For 10 crystals that contain cobalt, the mean nearest-neighbour distance and density were calculated with EAM, using LAMMPS. The values are collected below. The mean atomic mass needs no calculation of the crystal. It is fixed by the chemical formula.

\begin{tabular}{lrrrr}
\hline
crystal & structure & mean nearest-neighbour distance (Å) & mean atomic mass (u) & density (g/cm³) \\
\hline
FeCoNiPd & P4mm & 2.4740 & 70 & 9.56 \\
Fe4CoNiPt2 & Amm2 & 2.5010 & 91 & 12.95 \\
Co2NiCu2 & P3m1 & 2.5064 & 61 & 8.83 \\
Co4Ag & C2 & 2.5072 & 69 & 9.16 \\
FeCo2 & P-3m1 & 2.5131 & 58 & 8.56 \\
Co3Cu & Cu3Au type & 2.5182 & 60 & 8.84 \\
Co3Ni3WMo & P-6m2 & 2.5428 & 79 & 10.95 \\
TiCo2 & cubic Laves & 2.5429 & 55 & 7.00 \\
TaCo & WC type & 2.6553 & 120 & 14.30 \\
Co3Pt3Mo2 & P-4m2 & 2.6634 & 119 & 14.44 \\
\hline
\end{tabular}

Sorting by mean atomic mass roughly sorts by density as well, in the same direction. Compare Co2NiCu2 and Co3Cu: the mean atomic mass is 61 u for Co2NiCu2 and 60 u for Co3Cu, while the density is 8.83 g/cm³ and 8.84 g/cm³. So here the higher mean atomic mass goes with the lower density. Mean atomic mass (u) divided by volume per atom (Å³), then multiplied by 1.6605, gives the density in g/cm³. No crystal here has a density above that of Co3Pt3Mo2, which is 14.44 g/cm³, and none has one below that of TiCo2, which is 7.00 g/cm³.